This data set lists the density, reflectance at 589 nm and median optical transition energy of 6 crystals that contain carbon. All values were calculated with r2SCAN+D3(BJ) in VASP.

```
crystal   structure  density (g/cm³)  reflectance at 589 nm (%)  median optical transition energy (eV)
Te2C           Cmce            4.336                      41.25                                  2.377
Se2C           Cmce            3.262                      24.36                                  3.598
ZnCN2          R-3m            4.167                      15.16                                  7.354
ZnCdC2N4       R-3m            4.535                      14.20                                  7.432
CdCN2          R-3m            4.809                      13.32                                  7.500
CO2            Cmce            1.796                       4.68                                  9.941
```

The values of reflectance at 589 nm span from 4.68 % (CO2) up to 41.25 % (Te2C). The ranking by reflectance at 589 nm is the exact reverse of the ranking by median optical transition energy for every entry in the table.